Crystals of space group P2 that contain silicon: mean nearest-neighbour distance, band gap and density of states near the Fermi level

Below, mean nearest-neighbour distance, band gap and density of states near the Fermi level for 8 crystals of space group P2 that contain silicon. All of it was calculated in CP2K at the PBE level.

| crystal | mean nearest-neighbour distance (Å) | band gap (eV) | DOS within 0.2 eV of the Fermi level (states/eV per atom) |
|---|---|---|---|
| ZrHfMoSi6 | 2.59 | 0.000 | 0.25 |
| ZrTaNbSi6 | 2.61 | 0.000 | 0.23 |
| ZrTiMoSi6 | 2.57 | 0.000 | 0.27 |
| ZrTaMoSi6 | 2.58 | 0.000 | 0.31 |
| TaVMoSi6 | 2.52 | 0.000 | 0.40 |
| ZrVMoSi6 | 2.54 | 0.000 | 0.37 |
| ZrTaWSi6 | 2.57 | 0.000 | 0.31 |
| ZrTaVSi6 | 2.56 | 0.000 | 0.27 |

- Crystals with a larger mean nearest-neighbour distance tend to have a lower density of states near the Fermi level, though not in every case.
- Compare ZrTaMoSi6 and ZrTaVSi6. The mean nearest-neighbour distance of ZrTaMoSi6 is larger (2.58 Å against 2.56 Å), but its density of states near the Fermi level is higher (0.31 states/eV per atom against 0.27 states/eV per atom).
- ZrTaNbSi6 has the largest mean nearest-neighbour distance in the table, 2.61 Å, while TaVMoSi6 has the smallest, 2.52 Å.